Calculated density of states near the Fermi level and defect formation energy for point defects in crystals that contain silicon

Here are 7 point defects in crystals that contain silicon. For each I give the density of states near the Fermi level and defect formation energy as I calculated them at the PBEsol level with GPAW 26.7.0.

```
crystal,crystal structure,defect,DOS within 0.4 eV of the Fermi level (states/eV per atom),defect formation energy (eV)
Si4Ge3C,P-43m,"C-on-Si antisite, cell of 64 atoms",0.13,2.35
Si7C,Cm,"Si vacancy (site 3 of 7), cell of 31 atoms",0.20,2.55
Si3Ge2C,P3m1,"Si interstitial, cell of 25 atoms",0.21,0.46
TaSiC2,P6_3mc,"Si-on-C antisite (next to 3 Si and 1 Ta), cell of 32 atoms",0.32,1.80
Si,I4_1/amd,"H interstitial, cell of 33 atoms",0.37,0.76
HfTi3Be4Si4,P2/m,"Si vacancy (site 2 of 2), cell of 23 atoms",0.44,3.02
V2CoNiSi2,R3m,"V-on-Si antisite (next to 1 Co and 3 Ni), cell of 24 atoms",0.56,2.53
```

There is no pattern I can make out linking density of states near the Fermi level to defect formation energy for these crystals. The spread in defect formation energy is set by the Si vacancy in HfTi3Be4Si4, at 3.02 eV, and the Si interstitial in Si3Ge2C, at 0.46 eV.

The defect energies assume neutral defects and atoms exchanged with the pure elements.